# Computed mean nearest-neighbour distance and work function of selected films that contain cobalt

Using the unnamed code with PBEsol, the mean nearest-neighbour distance and work function of 16 films that contain cobalt were calculated, and they are listed in the following table.

```
crystal          crystal structure                     film  mean nearest-neighbour distance (Å)  work function (eV)
MnCoSb4(110)                  P2/m                    8.6 Å                               2.4728               4.599
Mn2Fe2Co(100)                 C2/m                   11.5 Å                               2.3756               4.157
LaCoO3(11-20)                 R-3c                   10.8 Å                               1.9728               4.893
TaCo2Cu(11-20)                P3m1                    8.0 Å                               2.3786               4.462
CoPtSi2(100)                Pmn2_1                    6.8 Å                               2.2582               4.869
ZrCoBC(100)                 P4/nmm                   10.1 Å                               1.8215               4.428
VCoSi(010)                    Pnma                    5.3 Å                               2.2694               4.779
CoRh(001)                        –   8 Å, Co at the surface                               2.4893               4.913
Co3Te4S2(010)                    –    9 Å, S at the surface                               2.3653               5.040
MnAlCo2(110)               Heusler                    6.0 Å                               2.3911               4.787
Co2NiPtSi4(010)                  –  12 Å, Ni at the surface                               2.2669               4.618
CoRu(001)                     Cmcm                   11.7 Å                               2.3904               5.149
AlCo(001)                     C2/m                    3.9 Å                               2.4215               4.351
Fe2Co(010)                    Fmmm                    9.9 Å                               2.3949               5.028
FeCo2Ni4(11-20)               R-3m                    4.9 Å                               2.3660               4.503
CoRuMoB4(001)                    –  12 Å, Ru at the surface                               1.9558               5.129
```

In this table, the mean nearest-neighbour distance and the work function show no clear relation.